**Calculated effective electron mass and minimum direct gap of crystals that contain oxygen**

Below are the effective electron mass and minimum direct gap of 15 crystals that contain oxygen. These were computed, not measured. We used rSCAN as run in GPAW 26.7.0. We did not relax the structures here. That had been done earlier with r2SCAN. No calculation was needed for the mean atomic mass. The formula fixed it.

| crystal | electron mass (mₑ) | mean atomic mass (u) | minimum direct gap (eV) |
|---|---|---|---|
| TiO2 (fluorite) | 0.8 | 27 | 2.197 |
| ZrSiGeO6 (P2) | 0.7 | 32 | 5.272 |
| Y2SiGeO7 (Cm) | 0.5 | 36 | 5.123 |
| NaLaCo4O8 (F-43m) | 1.2 | 38 | 1.847 |
| Ca3WO6 (R-3) | 1.7 | 40 | 3.756 |
| NaLuCo4O8 (F-43m) | 0.9 | 40 | 1.735 |
| HfSiGeO6 (P2) | 0.6 | 42 | 5.195 |
| ScInCu2O4 (C2/m) | 0.5 | 44 | 1.589 |
| NbCu3S2O2 (Cmm2) | 0.5 | 47 | 1.850 |
| Ba2ScTaO6 (Pmm2) | 0.6 | 60 | 1.912 |
| Ag3AsO3 (R3c) | 1.0 | 64 | 2.354 |
| Ba3WO6 (R-3) | 1.0 | 69 | 3.387 |
| HfO2 (fluorite) | 0.9 | 70 | 4.348 |
| SnPbO3 (P4mm) | 0.3 | 75 | 2.928 |
| HfPbO3 (P4mm) | 0.3 | 87 | 3.035 |

Of all the crystals, ZrSiGeO6 reached the largest minimum direct gap: 5.272 eV. ScInCu2O4 had the smallest minimum direct gap: 1.589 eV. We looked for a link between mean atomic mass and minimum direct gap. The table showed none that was clear. The 3 crystals that contain germanium had a mean minimum direct gap of 5.197 eV. The others averaged 2.578 eV.